Crystals that contain oxygen: elastic constant C44, elastic constant C12 and Poisson's ratio

Each row gives elastic constant C44, elastic constant C12 and Poisson's ratio for one of 13 crystals that contain oxygen. The values come from SevenNet-0 calculations in SevenNet 0.13.0.

```
crystal	structure	C44 (GPa)	C12 (GPa)	Poisson's ratio
Zr3GeO8	R-3m	143	150.3	0.332
La2ScAlO6	R-3	36	137.6	0.368
MgCuO3	R-3	48	121.3	0.343
Sc3Zn2AlO8	R-3m	64	109.8	0.304
TiSiO4	F-43m	32	106.9	0.403
CaZn5O6	R3	34	105.4	0.368
SrMoSnO6	P312	27	93.4	0.335
LaLuCO	R3m	28	84.1	0.354
Ca3MgO4	P4/mmm	72	58.5	0.234
WMoO6	P4/mmm	57	46.5	0.282
KBiO2	R-3m	24	35.6	0.271
Rb2PbSeSO6	R-3m	7	23.4	0.343
LiI3O8	P-4	7	17.9	0.298
```

Zr3GeO8 has the highest elastic constant C12 in the table, at 150.3 GPa. LiI3O8 has the lowest, at 17.9 GPa. Where the elastic constant C12 is higher, the elastic constant C44 is mostly higher too. The tendency does not hold for La2ScAlO6 and Ca3MgO4. Here La2ScAlO6 has the higher elastic constant C12, 137.6 GPa against 58.5 GPa, but a lower elastic constant C44, 36 GPa against 72 GPa.